### Computed mean nearest-neighbour distance and ionisation energy across films that contain silicon

Below are the mean nearest-neighbour distance and ionisation energy for 7 films that contain silicon, calculated with PBEsol as implemented in GPAW 26.7.0.

```json
[
  {"crystal": "Ge2SiN4(010)", "crystal structure": "P2_1/m", "film": "6.0 Å", "mean nearest-neighbour distance (Å)": 1.74, "ionisation energy (eV)": 6.25},
  {"crystal": "SiO2(110)", "crystal structure": "rutile", "film": "11.9 Å", "mean nearest-neighbour distance (Å)": 1.74, "ionisation energy (eV)": 7.99},
  {"crystal": "SiGeO4(010)", "crystal structure": "P2_1/c", "film": "8.7 Å", "mean nearest-neighbour distance (Å)": 1.77, "ionisation energy (eV)": 8.48},
  {"crystal": "SiSnC2(11-20)", "crystal structure": "R3m", "film": "5.0 Å", "mean nearest-neighbour distance (Å)": 1.84, "ionisation energy (eV)": 4.83},
  {"crystal": "TiSiC2(11-20)", "crystal structure": "P6_3mc", "film": "4.8 Å", "mean nearest-neighbour distance (Å)": 1.88, "ionisation energy (eV)": 4.48},
  {"crystal": "ZnSiP2(11-20)", "crystal structure": "R3m", "film": "7.6 Å", "mean nearest-neighbour distance (Å)": 2.23, "ionisation energy (eV)": 5.33},
  {"crystal": "Ca4SiGe(101)", "crystal structure": "P4/mmm", "film": "16.4 Å", "mean nearest-neighbour distance (Å)": 3.07, "ionisation energy (eV)": 2.85}
]
```

The mean nearest-neighbour distance and the ionisation energy broadly run against each other here: where the first is larger, the second is usually lower. One pair that goes against the trend is SiGeO4(010) and Ge2SiN4(010). The mean nearest-neighbour distance is 1.77 Å for SiGeO4(010) and 1.74 Å for Ge2SiN4(010), while the ionisation energy is 8.48 eV and 6.25 eV, so the ionisation energy of SiGeO4(010) is higher despite its larger mean nearest-neighbour distance.